Crystals that contain copper: volume per atom and Fermi velocity

The table lists volume per atom and Fermi velocity for 9 crystals that contain copper, calculated with vdW-DF-C09 in SIESTA.

```
crystal   structure  volume per atom (Å³)  mean Fermi velocity (×10⁵ m/s)
InCuAg2      P4/mmm                  16.8                           11.63
InCu           Imma                  17.4                           10.83
MgCu2        I4/mmm                  13.7                           10.54
AlCu           Cmmm                  13.5                            8.40
InCuAgIr       Pmmm                  15.6                            6.76
CdCuO2       P4/mmm                  11.4                            5.87
Cu2Rh     CdI2 type                  12.3                            3.67
Co2NiCu        Pmm2                  10.7                            2.48
CuO        wurtzite                  11.1                            2.46
```

The Fermi velocity ranges from 2.46 ×10⁵ m/s for CuO to 11.63 ×10⁵ m/s for InCuAg2. Where the volume per atom is larger, the Fermi velocity is usually higher too. The tendency does not hold for InCu compared with InCuAg2. With volume per atom values of 17.4 Å³ and 16.8 Å³, their Fermi velocities are 10.83 ×10⁵ m/s and 11.63 ×10⁵ m/s, so the Fermi velocity of InCu is lower. Mean Fermi velocity: 9.74 ×10⁵ m/s for the 3 crystals that contain indium, 5.57 ×10⁵ m/s for the remaining ones.